Using VASP and LAK, we determined the mean nearest-neighbour distance, density and band gap of 6 crystals of space group Pm-3m that contain sulfur. The table summarizes these results. Unlike the other columns, the mean atomic mass was derived from the formula rather than calculated.

| crystal | mean nearest-neighbour distance (Å) | density (g/cm³) | band gap (eV) | mean atomic mass (u) |
|---|---|---|---|---|
| MgPb3S4 | 2.97 | 6.11 | 0.6 | 97 |
| Ba4Se3S | 3.33 | 4.60 | 2.6 | 102 |
| Sr4Se3S | 3.13 | 4.18 | 2.9 | 77 |
| Mg3PbS4 | 2.76 | 4.05 | 0.0 | 51 |
| Sr4SeS3 | 3.07 | 3.77 | 3.1 | 66 |
| S | 2.60 | 3.02 | 0.0 | 32 |

The mean atomic mass tended to rise with the mean nearest-neighbour distance. One deviation concerned Sr4Se3S and MgPb3S4. Although Sr4Se3S had the larger mean nearest-neighbour distance, with 3.13 Å against 2.97 Å, its mean atomic mass (77 u) was lower than that of MgPb3S4 (97 u).